# Density and mean nearest-neighbour distance for a set of crystals that contain nitrogen

The table below lists the density and mean nearest-neighbour distance of 13 crystals that contain nitrogen, calculated with PBE in SIESTA 5.4.2. The mean atomic mass listed in the table is not a calculated result. It follows directly from the chemical formula.

| crystal | structure | density (g/cm³) | mean nearest-neighbour distance (Å) | mean atomic mass (u) |
|---|---|---|---|---|
| LiScN2F2 | P2_1/c | 2.701 | 1.8246 | 19.65 |
| Cr8CN3 | C222 | 6.696 | 1.9179 | 39.17 |
| InAlN2 | Pmn2_1 | 5.333 | 1.9698 | 42.45 |
| TiMoN | Imma | 7.172 | 2.0545 | 52.61 |
| Y2Ga3N5 | I4/mmm | 6.162 | 2.0749 | 45.70 |
| TiNbVN3 | C2/c | 6.564 | 2.0959 | 38.96 |
| TiV2W3N6 | Imm2 | 11.213 | 2.1321 | 65.44 |
| Ta2N | P-31m | 15.422 | 2.1581 | 125.30 |
| ScIn3N4 | P3m1 | 5.787 | 2.1642 | 55.68 |
| Hf2Ti3SiCN3 | Imm2 | 7.441 | 2.1666 | 58.27 |
| TaMoN2 | P6_3/mmc | 12.009 | 2.1953 | 76.23 |
| Nb4Si2CN | P-3m1 | 6.753 | 2.3209 | 56.73 |
| Ga2TeN | R-3m | 6.410 | 2.5083 | 70.26 |

The mean nearest-neighbour distance ranges from 1.8246 Å for LiScN2F2 to 2.5083 Å for Ga2TeN. A higher mean atomic mass generally goes together with a larger mean nearest-neighbour distance in this table. Comparing Ta2N with Nb4Si2CN gives a counterexample. The mean atomic mass is higher for Ta2N (125.30 u against 56.73 u), while the mean nearest-neighbour distance is smaller (2.1581 Å against 2.3209 Å).

Not all of the crystals considered need be obtainable in practice. Calculations of this kind do not decide the matter, and some exist only on paper.